## Overview of the calculated volumes per atom of crystals of space group Fd-3m

Calculations with PBEsol, carried out in VASP 6.6.1, provided the volumes per atom of the 10 crystals of space group Fd-3m given in the table. The mean atomic mass is not a calculated quantity. It follows directly from the chemical formula.

```
crystal   volume per atom (Å³)  mean atomic mass (u)
Sc2Si2O7                 9.115                    23
V2Si2O7                  8.587                    25
Sc2Zr2O7                11.912                    35
RbAlO2                  16.266                    36
RbRu2O6                 14.042                    43
Ni3S4                   14.400                    43
Ti2Ni                   14.363                    51
Dy2Hf2O7                12.791                    72
La2AsN                  22.748                    92
SnSe2                   26.439                    92
```

Of the crystals listed, SnSe2 has the largest volume per atom (26.439 Å³) and V2Si2O7 the smallest volume per atom (8.587 Å³). Where the mean atomic mass is higher, the volume per atom is mostly larger too. Counter to this tendency, the volume per atom of Dy2Hf2O7 (12.791 Å³) is smaller than that of RbAlO2 (16.266 Å³), even though the mean atomic mass of Dy2Hf2O7 is higher (72 u vs 36 u). The mean volume per atom amounts to 12.119 Å³ for the 6 crystals that contain oxygen and to 19.488 Å³ for all other crystals in the table.